For 8 crystals that contain oxygen, the minimum direct gaps were determined by calculation. The method was PBEsol and the code was the unnamed code. The column for mean atomic mass is taken from the formula and is not a result of the calculations.

\begin{tabular}{lrr}
\hline
crystal & mean atomic mass (u) & minimum direct gap (eV) \\
\hline
MgAl2O4 (spinel) & 20.32 & 5.2 \\
TaTlP2O8 (P-3m1) & 47.94 & 3.4 \\
CsNbP2O8 (C2/m) & 34.65 & 2.9 \\
BaTiO3 (P4mm) & 46.64 & 2.2 \\
CrAuO2 (R-3m) & 70.24 & 1.1 \\
LiCoO2 (P6\_3mc) & 24.47 & 1.0 \\
Sr2NiMoO6 (Fm-3m) & 42.59 & 0.9 \\
MnNiO3 (R-3) & 32.33 & 0.8 \\
\hline
\end{tabular}

The largest minimum direct gap in the table belongs to MgAl2O4 (5.2 eV), and the smallest to MnNiO3 (0.8 eV). Within this set, the mean atomic mass shows no evident dependence on the minimum direct gap.